This covers 10 crystals with the antifluorite structure. The density of states near the Fermi level, formation energy, lattice parameter a and Fermi velocity in the table were all obtained from r2SCAN calculations in VASP.

| crystal | DOS within 0.2 eV of the Fermi level (states/eV per atom) | formation energy (eV/atom) | a (Å) | mean Fermi velocity (×10⁵ m/s) |
|---|---|---|---|---|
| Ta2Ni | 1.226 | 0.36 | 5.92 | 3.190 |
| Ni2Si | 0.673 | −0.39 | 5.26 | 4.465 |
| Pd2Si | 0.572 | −0.62 | 5.69 | 5.919 |
| Pt2Si | 0.562 | −0.75 | 5.70 | 5.289 |
| Al2Rh | 0.455 | −0.73 | 5.83 | 8.436 |
| Co2P | 0.453 | −0.49 | 5.11 | 5.592 |
| Al2Ni | 0.413 | −0.46 | 5.63 | 9.315 |
| In2Pt | 0.365 | −0.61 | 6.41 | 11.852 |
| Ga2Au | 0.294 | −0.23 | 6.10 | 11.592 |
| Zn2Ge | 0.177 | 0.08 | 5.96 | 10.441 |

The formation energy ranges from −0.75 eV/atom for Pt2Si up to 0.36 eV/atom for Ta2Ni. In this set, knowing the lattice parameter a doesn't tell you much about the formation energy. The 3 crystals that contain nickel have a mean formation energy of −0.16 eV/atom. The rest come to −0.48 eV/atom. Down one group of the periodic table, Ni2Si −0.39 eV/atom, Pd2Si −0.62 eV/atom, Pt2Si −0.75 eV/atom, the formation energy drops at each step.